This section reports calculated values of the maximum shift of a host atom, defect formation energy and gap between filled and empty levels for 13 point defects in crystals that contain cobalt. All calculations were carried out in the unnamed code at the PBE level.

\begin{tabular}{lrrrrr}
\hline
crystal & crystal structure & defect & max. shift of a host atom (Å) & defect formation energy (eV) & gap between filled and empty levels (eV) \\
\hline
CoCO3 & R-3c & O vacancy, cell of 39 atoms & 0.531 & 4.39 & 0.37 \\
MgCoO2 & Pmn2\_1 & Co-on-Mg antisite, cell of 32 atoms & 0.037 & 3.97 & 0.31 \\
Na2CoSnO4 & C2/m & O vacancy (next to 2 Co, 3 Na and 1 Sn), cell of 31 atoms & 0.223 & 3.80 & 0.41 \\
MgCo2O4 & spinel & O vacancy, cell of 27 atoms & 0.125 & 3.60 & 0.72 \\
CoSi & P2\_13 & B interstitial, cell of 33 atoms & 0.301 & 3.08 & 0.00 \\
ZrCoBi & half-Heusler & Bi-on-Zr antisite, cell of 48 atoms & 0.065 & 2.98 & 0.04 \\
LiCoO2 & R-3m & H interstitial, +2\% biaxial strain in the (0001) plane, cell of 29 atoms & 0.405 & 1.31 & 0.39 \\
Ba2CoH6O6 & P2\_1/c & H vacancy (site 1 of 3), cell of 29 atoms & 0.385 & 0.89 & 0.21 \\
TiCoSb & half-Heusler & F interstitial, cell of 25 atoms & 0.963 & 0.71 & 0.22 \\
Co3IrSi4 & R3 & Co-on-Ir antisite, cell of 32 atoms & 0.088 & -0.07 & 0.00 \\
NaCo5O3F5 & Cm & H interstitial, cell of 29 atoms & 0.265 & -0.10 & 0.00 \\
Cs2CoNiCl6 & P-3m1 & Cs interstitial, cell of 31 atoms & 1.132 & -0.31 & 0.00 \\
CoCl2 & – & Co vacancy, sheet, cell of 35 atoms & 0.150 & -0.57 & 0.04 \\
\hline
\end{tabular}

For the rest of the table the mean gap between filled and empty levels is 0.05 eV, whereas for the 7 crystals that contain oxygen it is 0.34 eV. The defect formation energy and the gap between filled and empty levels show a broad tendency to go together. Crystals with a higher defect formation energy mostly also have a larger gap between filled and empty levels. The trend does not hold for all pairs. The defect formation energy of the B interstitial in CoSi is higher than that of the F interstitial in TiCoSb (3.08 eV against 0.71 eV), but its gap between filled and empty levels is smaller (0.00 eV against 0.22 eV).